# Screening of crystals of space group Cm: formation energy and band gap

Calculations with PBEsol in CP2K provided the formation energy and band gap of 10 crystals of space group Cm, which are presented in the following table.

```
crystal	formation energy (eV/atom)	band gap (eV)
Sb4Te3Se3	-0.0089	0.0
W2MoSi5Ge	-0.3799	0.0
NbWSi3Ge	-0.4027	0.0
In2AsN	0.0687	0.0
BaSr2CdSiGe4	-0.4263	0.0
ZrHf3Si4C8	-0.0901	0.5
Lu2AlGaS5O	-1.6365	0.9
Ta2NbSbO10	-2.3642	2.1
In2SiGeO7	-1.9054	2.4
LaLu3Y2O9	-3.5418	3.6
```

The data suggest an inverse tendency: where the formation energy is higher, the band gap is usually smaller. ZrHf3Si4C8 and BaSr2CdSiGe4 go against this tendency. ZrHf3Si4C8 has the higher formation energy of the two (-0.0901 eV/atom against -0.4263 eV/atom). Yet its band gap is larger: 0.5 eV against 0.0 eV. Of the crystals in the table, 4 contain oxygen. Their band gap averages 2.2 eV, against 0.1 eV for the others.

Whether all of these crystals can actually be made is not shown by calculations of this kind, and some of them exist only on paper.